Calculated values of band gaps for crystals of space group C2/m

The table lists the band gaps of 6 crystals of space group C2/m, calculated with LDA in FLEUR. Before these calculations, the structures were relaxed with PBE. No calculation was needed for the mean atomic mass, which followed from the formula.

| crystal | band gap (eV) | mean atomic mass (u) |
|---|---|---|
| Pt4SiGe | 0.00 | 146.84 |
| Mn3NiTe4 | 0.00 | 91.74 |
| In2O3 | 0.60 | 55.53 |
| TiNb2Al8 | 0.00 | 40.87 |
| Ga2O3 | 1.86 | 37.49 |
| Al2O3 | 4.37 | 20.39 |

Down one group of the periodic table, the band gap fell steadily: Al2O3 4.37 eV, Ga2O3 1.86 eV, In2O3 0.60 eV. Where the mean atomic mass was higher, the band gap was usually smaller.

In2O3 (mean atomic mass 55.53 u, band gap 0.60 eV) and TiNb2Al8 (mean atomic mass 40.87 u, band gap 0.00 eV) did not fit: the crystal with the higher mean atomic mass had the larger band gap. Averaged over the 3 crystals that contain oxygen, the band gap was 2.28 eV, against 0.00 eV for the rest.